Point defects in crystals that contain indium: outward shift of the neighbours, defect formation energy and maximum shift of a host atom

Each row is one of 12 point defects in crystals that contain indium, with its calculated outward shift of the neighbours, defect formation energy and maximum shift of a host atom. The method was MACE-MPA-0+D3(BJ), and the program was MACE 0.3.16.

```
crystal	crystal structure	defect	mean outward shift of neighbours (Å)	defect formation energy (eV)	max. shift of a host atom (Å)
Ga4InSb5	R3m	Ga vacancy (site 4 of 4), cell of 29 atoms	-0.50	1.1	1.99
Ga3In4As7	R3m	In vacancy (site 3 of 4), cell of 41 atoms	-0.44	2.0	0.45
Ga2InP3	P6_3mc	In vacancy, cell of 35 atoms	-0.37	2.6	0.42
AlInP2	R3m	In vacancy, cell of 27 atoms	-0.32	2.8	0.38
Zn3AlInO6	R3m	O vacancy (site 3 of 6), cell of 32 atoms	-0.14	4.8	0.30
Al2GaInO6	R3	Al vacancy (site 2 of 2), cell of 39 atoms	0.18	12.1	0.20
In2SbP	P-4m2	In-on-Sb antisite, cell of 32 atoms	-0.02	1.0	0.16
ScAl2In3N6	P3m1	In vacancy (site 3 of 3), cell of 35 atoms	0.15	5.8	0.15
In2TeSe	Pmn2_1	Se-on-Te antisite (site 1 of 2), cell of 32 atoms	-0.06	-0.4	0.08
ScInO3	R32	Sc-on-In antisite, cell of 40 atoms	-0.05	-4.9	0.08
GaInSeS	P-6m2	Se-on-S antisite, cell of 32 atoms	0.04	0.1	0.05
Ga3InSe2S2	P3m1	S-on-Se antisite (next to 3 In), cell of 32 atoms	-0.03	-0.4	0.03
```

The largest outward shift of the neighbours belongs to the Al vacancy in Al2GaInO6 (0.18 Å), and the smallest outward shift of the neighbours to the Ga vacancy in Ga4InSb5 (−0.50 Å). Sort the rows by maximum shift of a host atom, and the outward shift of the neighbours mostly falls. The Al vacancy in Al2GaInO6 breaks the tendency. With 0.20 Å, its maximum shift of a host atom is larger than the 0.03 Å of the S-on-Se antisite in Ga3InSe2S2. Its outward shift of the neighbours of 0.18 Å is larger than the −0.03 Å of the S-on-Se antisite in Ga3InSe2S2. Neutral defects only. Each energy assumes atoms are exchanged with the pure elements.